# Calculated Poisson's ratio, elastic constant C33, Debye temperature and bulk modulus of crystals of four elements

Listed below are 9 crystals of four elements, each with its Poisson's ratio, elastic constant C33, Debye temperature and bulk modulus as calculated with optB88-vdW in SIESTA 5.4.2.

| crystal | Poisson's ratio | C33 (GPa) | elastic Debye temperature (K) | bulk modulus (GPa) |
|---|---|---|---|---|
| GaInSbP (R3m) | 0.26 | 101 | 261.53 | 51.17 |
| CaCdPF (P4/nmm) | 0.30 | 83 | 320.50 | 63.18 |
| GaBAsP (R3m) | 0.20 | 222 | 496.80 | 90.16 |
| K2SrSb2O7 (I4/mmm) | 0.25 | 142 | 438.72 | 87.79 |
| Cd3HgSeS3 (P3m1) | 0.39 | 86 | 178.65 | 56.17 |
| Mg2InAgSe4 (I-42m) | 0.37 | 54 | 191.66 | 47.60 |
| Li2PbAsN (P4/mmm) | 0.30 | 117 | 269.99 | 57.93 |
| Mg5TeSe2S2 (I-4m2) | 0.35 | 51 | 257.66 | 45.45 |
| InBSbP (R3m) | 0.24 | 166 | 337.41 | 67.73 |

Where the Debye temperature is higher, the Poisson's ratio is usually lower. An exception appears with CaCdPF and GaInSbP. Although CaCdPF has the higher Debye temperature (320.50 K against 261.53 K), its Poisson's ratio of 0.30 is higher than the 0.26 of GaInSbP. On average, the Debye temperature is 209.32 K for the 3 crystals that contain selenium, against 354.16 K for the rest. Although GaInSbP and Mg5TeSe2S2 are almost alike in Debye temperature, at 261.53 K and 257.66 K, their Poisson's ratios of 0.26 and 0.35 are clearly apart. The Debye temperature ranges from 178.65 K for Cd3HgSeS3 to 496.80 K for GaBAsP.